**Calculated minimum direct gaps of crystals that contain bismuth**

The following 11 crystals that contain bismuth are shown with minimum direct gaps. The calculations used HSEsol and were run in the unnamed code. The crystal structures used here were relaxed beforehand with PBE. The mean atomic mass comes from the chemical formula, not from the calculations.

| crystal | structure | mean atomic mass (u) | minimum direct gap (eV) |
|---|---|---|---|
| KBa4Bi3O | I4/mcm | 137 | 1.31 |
| Au2BiSbS4 | Cc | 107 | 2.30 |
| Mn2BiBr | P-6m2 | 100 | 0.53 |
| InBiO2 | P4mm | 89 | 0.68 |
| NaBiO2 | P2_1/m | 66 | 2.78 |
| BiFeO3 | R3c | 63 | 3.30 |
| AlBiO3 | R3c | 57 | 4.02 |
| AlBiO3 | R32 | 57 | 2.10 |
| Ca2TaBiO6 | I4/m | 57 | 3.53 |
| Li2NbBiO6 | R-3 | 41 | 2.80 |
| Li7BiO6 | R3 | 25 | 3.45 |

At 4.02 eV, the minimum direct gap of AlBiO3 (R3c) is the largest here. The minimum direct gap of Mn2BiBr, 0.53 eV, is the smallest. A larger minimum direct gap goes with a lower mean atomic mass in most cases here. Compare KBa4Bi3O and Mn2BiBr. The minimum direct gap is larger for KBa4Bi3O (1.31 eV) than for Mn2BiBr (0.53 eV). The mean atomic mass is higher for KBa4Bi3O (137 u) than for Mn2BiBr (100 u). Au2BiSbS4 and InBiO2 break the tendency too. Au2BiSbS4 has the larger minimum direct gap, 2.30 eV against 0.68 eV. Yet its mean atomic mass is higher: 107 u against 89 u.

Calculations of this kind do not show whether all of these crystals can be made. Some exist only on paper.